### Computed density and mean nearest-neighbour distance of crystals that contain hafnium

The table lists the density and mean nearest-neighbour distance of 11 crystals that contain hafnium, calculated at the PBEsol level with VASP. The mean atomic mass is not a computed quantity but follows directly from the chemical formula.

```
crystal              density (g/cm³)  mean nearest-neighbour distance (Å)  mean atomic mass (u)
HfTi3Be4Si4 (P2/m)             5.093                                2.295                 39.21
Mg2HfGeO6 (R3)                 6.250                                1.958                 39.57
ZrHfCo4Si4 (P4/mmm)            7.858                                2.344                 61.78
HfMoS5 (I4mm)                  3.031                                2.273                 62.11
Hf2Nb3CN4 (Immm)              10.643                                2.202                 70.37
Hf2Ti2N3 (R3m)                 9.994                                2.150                 70.68
Hf3Nb3Al2C4 (P3m1)             9.027                                2.319                 76.35
ZrHfV4 (F-43m)                 8.305                                2.703                 78.91
HfW2MoN4 (P-3m1)              14.105                                2.184                 87.27
Hf2Si2PI (P4mm)                8.448                                2.659                 95.17
HfTi (CsCl type)              10.004                                2.901                113.18
```

In general, the density is higher where the mean atomic mass is higher, although the relation is not strict. A counterexample is given by Hf2Si2PI and Hf2Nb3CN4. With a mean atomic mass of 95.17 u, Hf2Si2PI exceeds Hf2Nb3CN4 (70.37 u) in this respect, but its density, 8.448 g/cm³, is lower than the 10.643 g/cm³ found for Hf2Nb3CN4.

Density depends on both mean atomic mass and volume per atom. In the case of Hf2Si2PI and Hf2Nb3CN4, the heavier atoms of Hf2Si2PI are more than offset by its volume per atom of 18.7 Å³, compared with 11.0 Å³ for Hf2Nb3CN4, so that Hf2Si2PI is the less dense of the two. ZrHfCo4Si4 and HfMoS5 are almost identical in mean atomic mass, with 61.78 u and 62.11 u, but differ markedly in density: 7.858 g/cm³ against 3.031 g/cm³.